## Crystals that contain chlorine: effective electron mass, Young's modulus and Debye temperature

This table collects calculated effective electron mass, Young's modulus and Debye temperature for 9 crystals that contain chlorine. The calculations were carried out in GPAW 26.7.0 with PBEsol.

\begin{tabular}{lrrr}
\hline
crystal & electron mass (mₑ) & Young's modulus (GPa) & elastic Debye temperature (K) \\
\hline
CsSrBrCl2 (P4mm) & 0.4 & 21.9 & 158.51 \\
Na2HCl (R-3m) & 0.5 & 35.5 & 344.57 \\
CsSnCl3 (cubic perovskite) & 0.1 & 28.8 & 181.05 \\
Li2HCl (R-3m) & 0.5 & 54.8 & 520.14 \\
Cs2SnCl6 (Fm-3m) & 0.5 & 16.1 & 140.74 \\
Cs3AgCl4 (Pm-3m) & 0.4 & 19.3 & 140.98 \\
CsRbSnCl6 (F-43m) & 0.5 & 17.1 & 150.17 \\
NaLiCl2 (P4/mmm) & 0.4 & 46.8 & 362.21 \\
LaYCl6 (P-6) & 2.5 & 53.2 & 268.99 \\
\hline
\end{tabular}

Looking at the Young's modulus, the two ends of the range are Li2HCl at 54.8 GPa and Cs2SnCl6 at 16.1 GPa. The data suggest that the Debye temperature tends to increase with the Young's modulus, even if not every crystal follows this. One exception concerns Cs3AgCl4 and CsRbSnCl6. The Young's modulus is higher for Cs3AgCl4 (19.3 GPa) than for CsRbSnCl6 (17.1 GPa), while the Debye temperature of Cs3AgCl4, at 140.98 K, is lower than that of CsRbSnCl6, at 150.17 K. The 5 crystals that contain caesium have a mean Young's modulus of 20.6 GPa, whereas the others have a mean of 47.6 GPa.